Calculations with LDA in Quantum ESPRESSO 7.5 give the mean nearest-neighbour distance, surface energy and minimum direct gap for each of the 15 films with (010) faces in the table.

| crystal | crystal structure | film | mean nearest-neighbour distance (Å) | surface energy (J/m²) | minimum direct gap (eV) |
|---|---|---|---|---|---|
| KNO3(010) | Pnma | 10.6 Å | 1.53 | 0.35 | 2.4 |
| TiO2(010) | Pnma | 3.7 Å | 1.80 | 0.51 | 3.5 |
| Ga3AlN4(010) | Cm | 6.3 Å | 1.84 | 2.20 | 2.2 |
| ZrTiO4(010) | Pc | 4.9 Å | 1.89 | 1.05 | 3.3 |
| ZrO2(010) | P2_1/c | 5.2 Å | 1.96 | 2.74 | 2.2 |
| HfO2(010) | P2_1/c | 10.3 Å | 2.01 | 3.04 | 1.8 |
| LaYSc2O6(010) | Cm | 5.1 Å | 2.02 | 1.51 | 2.9 |
| LaYO3(010) | P2_1/m | 5.6 Å | 2.19 | 1.46 | 2.7 |
| ScInN2(010) | Pmmn | 6.8 Å | 2.21 | 1.18 | 1.9 |
| Sr3Ca2O5(010) | C2/m | 7.0 Å | 2.27 | 1.39 | 2.1 |
| Al2Ga3P5(010) | Cm | 7.7 Å | 2.31 | 1.03 | 1.4 |
| ZrPbS3(010) | Pnma | 3.7 Å | 2.45 | 0.50 | 2.1 |
| Al4InSbAs4(010) | Imm2 | 8.2 Å | 2.47 | 0.77 | 1.2 |
| ZnCd2Te2S(010) | Imm2 | 8.6 Å | 2.54 | 0.40 | 0.9 |
| Pb2SeS(010) | C2/m | 8.4 Å | 2.75 | 0.45 | 1.1 |

There is a general trend in the table. When the mean nearest-neighbour distance is larger, the minimum direct gap is in most cases smaller. Compare LaYSc2O6(010) with Ga3AlN4(010): the mean nearest-neighbour distance is larger for LaYSc2O6(010) (2.02 Å) than for Ga3AlN4(010) (1.84 Å), while the minimum direct gap of LaYSc2O6(010) (2.9 eV) is larger than that of Ga3AlN4(010) (2.2 eV). This is an exception to the tendency. Another case is ZrTiO4(010) against KNO3(010). With 1.89 Å, ZrTiO4(010) has a larger mean nearest-neighbour distance than KNO3(010), which has 1.53 Å. Even so, the minimum direct gap of ZrTiO4(010), 3.3 eV, is larger than that of KNO3(010), 2.4 eV.